The table below holds the minimum direct gap and ionisation energy for 13 films with (110) faces. All values are computed with HSE03 in VASP. The structures used here had already been relaxed with PBEsol.

```
crystal,crystal structure,film,minimum direct gap (eV),ionisation energy (eV)
LiH(110),rock salt,7.0 Å,3.7,4.66
SnSe(110),rock salt,8.4 Å,1.0,4.70
CaS(110),rock salt,10.0 Å,2.8,4.77
PbTe(110),rock salt,9.1 Å,1.2,4.93
InAs(110),zinc blende,12.9 Å,1.1,5.15
GaAs(110),zinc blende,8.0 Å,1.8,5.27
MgZnO2(110),P4/mmm,8.5 Å,4.0,5.40
CuI(110),zinc blende,14.7 Å,2.7,5.43
ZnSiAs2(110),I-42d,5.9 Å,0.4,5.50
ZrHfO4(110),I4_1/a,5.4 Å,4.1,6.01
AlCuSe2(110),I-42d,5.9 Å,1.5,6.09
TiS2(110),I-42d,5.7 Å,1.9,6.86
CoSbO4(110),Imma,6.3 Å,2.8,7.33
```

Knowing the minimum direct gap of a crystal in this table tells little about its ionisation energy.